Calculated minimum optical phonon frequency, Young's modulus, mean nearest-neighbour distance and elastic constant C44 for crystals that contain nitrogen

For each of 11 crystals that contain nitrogen, the minimum optical phonon frequency, Young's modulus, mean nearest-neighbour distance and elastic constant C44 were calculated with PET-OMat-S in UPET and entered in the table below.

| crystal | structure | min. optical phonon at Γ (cm⁻¹) | Young's modulus (GPa) | mean nearest-neighbour distance (Å) | C44 (GPa) |
|---|---|---|---|---|---|
| NbW3CN3 | P3m1 | 71.0 | 426 | 2.1851 | 117.46 |
| ZrMo2N3 | P6_322 | 128.3 | 387 | 2.2137 | 202.40 |
| TiTaN2 | P-3m1 | 166.0 | 378 | 2.1834 | 157.92 |
| TaNbCN | R-3m | 71.4 | 356 | 2.2053 | 134.17 |
| GaBN2 | R3m | 261.4 | 309 | 1.6591 | 129.16 |
| Sc5RuN6 | P-3m1 | 98.0 | 285 | 2.2254 | 145.90 |
| Hf4In2CN | P-3m1 | 45.2 | 201 | 2.4731 | 79.92 |
| TiNbV2N4 | P3m1 | 127.7 | 198 | 2.0066 | 82.85 |
| Sc3Ga5N8 | P3m1 | 45.8 | 175 | 1.9955 | 52.40 |
| InBPN | R3m | 137.6 | 168 | 1.8201 | 44.04 |
| AlCuBrN | R3m | 64.5 | 48 | 2.0599 | 7.08 |

The highest elastic constant C44 belongs to ZrMo2N3 (202.40 GPa) and the lowest to AlCuBrN (7.08 GPa). On the whole, the elastic constant C44 is higher where the Young's modulus is higher. A departure from this is found for NbW3CN3 and Sc5RuN6. Although the Young's modulus of NbW3CN3 is higher (426 GPa versus 285 GPa), its elastic constant C44 is lower (117.46 GPa versus 145.90 GPa).